# Table of minimum direct gap and formation energy for crystals that contain tin

12 crystals that contain tin were calculated with PBE in CP2K 2026.2. The table gives their minimum direct gap and formation energy. Mean atomic mass comes from the formula, not from the calculations.

```
crystal,structure,minimum direct gap (eV),formation energy (eV/atom),mean atomic mass (u)
SiSnC,P3m1,0.2,0.59,53
SnPb4Te4Se,R3m,0.5,-0.42,154
SnO2,R32,1.9,-1.06,50
SnO2,P3_121,1.9,-1.12,50
ZrSn2Pb3O9,P-3m1,2.6,-1.59,73
SrSn2PbO6,P4/mmm,1.3,-1.62,63
Li2SnO3,C2/c,2.5,-1.77,30
HfSn3O8,Cmmm,1.4,-1.94,55
SrSnO3,Cmcm,2.0,-2.07,51
ZrSnO4,Pc,2.8,-2.38,46
HfSnO4,C2/m,2.7,-2.49,60
K2MgSnF6,C2/m,3.1,-2.77,34
```

The minimum direct gap ranges from 0.2 eV for SiSnC to 3.1 eV for K2MgSnF6. A higher formation energy tends to go with a smaller minimum direct gap in this set. The trend breaks for ZrSn2Pb3O9 and HfSn3O8. Although the formation energy of ZrSn2Pb3O9 is higher, at -1.59 eV/atom against -1.94 eV/atom, its minimum direct gap of 2.6 eV is larger than the 1.4 eV of HfSn3O8. Likewise, SnO2 (R32) has a higher formation energy than SrSn2PbO6, with -1.06 eV/atom against -1.62 eV/atom, but a larger minimum direct gap, with 1.9 eV against 1.3 eV.